Results for elemental crystals: density of states near the Fermi level and Fermi velocity

We consider 12 elemental crystals. Their density of states near the Fermi level and Fermi velocity were computed in GPAW at the rSCAN level and are listed below. The structures used here come from an earlier relaxation with PBEsol.

| crystal | structure | DOS within 0.2 eV of the Fermi level (states/eV per atom) | mean Fermi velocity (×10⁵ m/s) |
|---|---|---|---|
| Al | fcc | 0.36 | 15.44 |
| Ag | fcc | 0.25 | 14.89 |
| Ag | P6_3/mmc | 0.26 | 14.25 |
| Zn | fcc | 0.30 | 14.08 |
| Au | hcp | 0.28 | 13.98 |
| Cu | fcc | 0.28 | 11.59 |
| Ga | Cmce | 0.20 | 8.38 |
| Hf | hcp | 0.65 | 4.65 |
| Hf | P6/mmm | 0.70 | 3.64 |
| Ti | hcp | 0.87 | 3.23 |
| Pd | P6_3/mmc | 2.02 | 2.46 |
| Ti | P6/mmm | 0.81 | 2.40 |

Among these crystals, the density of states near the Fermi level of Pd is highest, namely 2.02 states/eV per atom. That of Ga is lowest, namely 0.20 states/eV per atom. An inverse trend is visible. Crystals with a higher density of states near the Fermi level mostly show a lower Fermi velocity. Not every pair follows this. Al has a density of states near the Fermi level of 0.36 states/eV per atom, and Ga one of 0.20 states/eV per atom. The Fermi velocity of Al is higher, however, at 15.44 ×10⁵ m/s compared with 8.38 ×10⁵ m/s.